## Shear modulus, elastic constant C33 and elastic constant C11 for a set of crystals of two elements

The table below lists the shear modulus, elastic constant C33 and elastic constant C11 of 18 crystals of two elements, calculated with rVV10 in the unnamed code. The mean atomic mass is not a product of the calculations. It is fixed by the chemical formula.

\begin{tabular}{lrrrr}
\hline
crystal & shear modulus (GPa) & C33 (GPa) & C11 (GPa) & mean atomic mass (u) \\
\hline
Ta5Te2 (I4/mmm) & 29.4 & 76.4 & 174.2 & 166 \\
WO2 (P6\_3/mmc) & 61.0 & 68.0 & 503.4 & 72 \\
NbTe2 (P6\_3/mmc) & 17.2 & 55.8 & 87.8 & 116 \\
TaSe2 (P6\_3/mmc) & 22.2 & 54.4 & 145.7 & 113 \\
SbTe (P-3m1) & 22.2 & 45.9 & 74.3 & 125 \\
BiTe (P-3m1) & 19.3 & 42.9 & 67.3 & 168 \\
NiCl2 (R-3m) & 16.3 & 34.5 & 96.0 & 43 \\
CoCl2 (R-3m) & 12.3 & 34.3 & 70.5 & 43 \\
SnO (P4/nmm) & 22.2 & 33.2 & 89.7 & 67 \\
ZnCl2 (R-3m) & 12.2 & 31.2 & 73.7 & 45 \\
VCl2 (CdI2 type) & 15.8 & 30.9 & 83.3 & 41 \\
GeI2 (R-3m) & 8.8 & 28.5 & 38.2 & 109 \\
CdCl2 (R-3m) & 11.0 & 27.6 & 56.3 & 61 \\
PbO (P4/nmm) & 12.5 & 24.4 & 66.5 & 112 \\
GeCl2 (CdI2 type) & 10.7 & 24.1 & 49.8 & 48 \\
CdI2 (P4\_2/nmc) & 6.1 & 19.4 & 32.2 & 122 \\
CS2 (rutile) & 1.8 & 11.2 & 7.9 & 25 \\
Se2C (rutile) & 2.1 & 10.9 & 8.3 & 57 \\
\hline
\end{tabular}

The shear modulus ranges from 1.8 GPa for CS2 to 61.0 GPa for WO2. Crystals with a higher elastic constant C11 tend to have a higher shear modulus as well. NiCl2 and SbTe run against this tendency. NiCl2 has the higher elastic constant C11 of the two (96.0 GPa against 74.3 GPa), yet its shear modulus is lower (16.3 GPa against 22.2 GPa). Taking the 3 crystals that contain oxygen as a group gives a mean shear modulus of 31.9 GPa, compared with 13.8 GPa for the rest of the table.